### Results for crystals of space group P3m1: density, volume per atom and band gap

Here we summarize TM calculations in VASP 6.6.1 of the density, volume per atom and band gap for 15 crystals of space group P3m1. Only the mean atomic mass is not a calculated result. It is obtained from the chemical formula.

| crystal | density (g/cm³) | mean atomic mass (u) | volume per atom (Å³) | band gap (eV) |
|---|---|---|---|---|
| Cd5HgTe4Se2 | 6.107 | 119 | 32.4 | 0.3 |
| BeCd5Te4Se2 | 5.671 | 103 | 30.2 | 0.5 |
| AlIn3As3N | 5.446 | 76 | 23.3 | 0.0 |
| SiGe3 | 4.741 | 61 | 21.5 | 0.2 |
| In3NiAg | 8.776 | 102 | 19.3 | 0.0 |
| In3NiPd | 9.154 | 102 | 18.5 | 0.0 |
| In3NiCu | 8.682 | 93 | 17.9 | 0.0 |
| Ge3C | 5.669 | 57 | 16.8 | 0.0 |
| ScIn5N6 | 6.305 | 59 | 15.4 | 0.3 |
| InSiCN | 5.601 | 42 | 12.5 | 1.6 |
| ScGa5N6 | 5.507 | 40 | 12.0 | 2.0 |
| TiSi2C3 | 3.473 | 23 | 11.2 | 1.2 |
| ScAl5N6 | 3.311 | 22 | 11.0 | 2.9 |
| GaSiCN | 4.786 | 31 | 10.7 | 3.0 |
| AlSiCN | 3.255 | 20 | 10.3 | 3.3 |

Of all the crystals listed, Cd5HgTe4Se2 has the largest volume per atom (32.4 Å³) and AlSiCN the smallest (10.3 Å³). Crystals with a larger volume per atom mostly have a higher mean atomic mass as well, though the trend is not strict. Compare AlIn3As3N and In3NiPd. The volume per atom is larger for AlIn3As3N (23.3 Å³ against 18.5 Å³), but the mean atomic mass of AlIn3As3N is lower (76 u against 102 u), contrary to the trend.